Maximum atomic spin moments for crystals of space group Cmce

This table collects calculated maximum atomic spin moments for 9 crystals of space group Cmce, obtained with r2SCAN as implemented in VASP. The crystal structures were relaxed with PBE+U before these calculations. The column of mean atomic mass derives from the chemical formula rather than from the calculations.

| crystal | mean atomic mass (u) | max. spin moment of an atom (μB) |
|---|---|---|
| RbBaCrO3 | 53.80 | 2.8 |
| CoPb2F6 | 65.26 | 2.8 |
| Ti2Mn3O8 | 29.89 | 4.5 |
| NiSnBO4 | 36.03 | 1.7 |
| V2Mn2FeO8 | 30.43 | 4.5 |
| V2Mn3O8 | 30.36 | 4.5 |
| NaSrMnO3 | 35.59 | 3.6 |
| Sr2CoF6 | 38.68 | 2.7 |
| NiPb2F6 | 65.23 | 1.8 |

In general, a larger maximum atomic spin moment goes with a lower mean atomic mass in this table, though not in every case. For CoPb2F6 and NiSnBO4, the tendency is reversed. Although CoPb2F6 has the larger maximum atomic spin moment (2.8 μB against 1.7 μB), its mean atomic mass of 65.26 u is higher than that of NiSnBO4, 36.03 u. Some of these crystals exist only on paper, and calculations like these cannot tell which of them can be made.